### Minimum direct gap and ionisation energy of single layers

The table below covers 12 single layers and gives the minimum direct gap and ionisation energy of each. PBEsol calculations in the unnamed code supply every value.

| crystal | minimum direct gap (eV) | ionisation energy (eV) |
|---|---|---|
| MgB2H8 | 5.43 | 8.476 |
| ZnCl2 | 4.63 | 7.746 |
| CaHBr | 4.08 | 6.751 |
| MgCdI4 | 2.53 | 6.285 |
| PtSe2 | 1.55 | 5.732 |
| Sc2TeSeS | 1.30 | 5.592 |
| Pb3BiSb5Te12 | 1.02 | 5.125 |
| ZrTe2I2 | 1.01 | 5.329 |
| Y2Sb4Te9 | 1.01 | 5.185 |
| Ge3BiSb5Te12 | 0.92 | 4.907 |
| Sc2SnTe4 | 0.90 | 5.045 |
| Zr2SeS3 | 0.74 | 6.023 |

In most cases, a crystal whose ionisation energy is higher also has a larger minimum direct gap. The tendency does not hold for Zr2SeS3 and Pb3BiSb5Te12. Although Zr2SeS3 has a higher ionisation energy (6.023 eV, against 5.125 eV for Pb3BiSb5Te12), its minimum direct gap of 0.74 eV is smaller than the 1.02 eV of Pb3BiSb5Te12. For the 6 crystals that contain tellurium, the ionisation energy averages 5.197 eV, compared with 6.836 eV for the rest. Ge3BiSb5Te12 shows the lowest ionisation energy (4.907 eV), while MgB2H8 shows the highest (8.476 eV).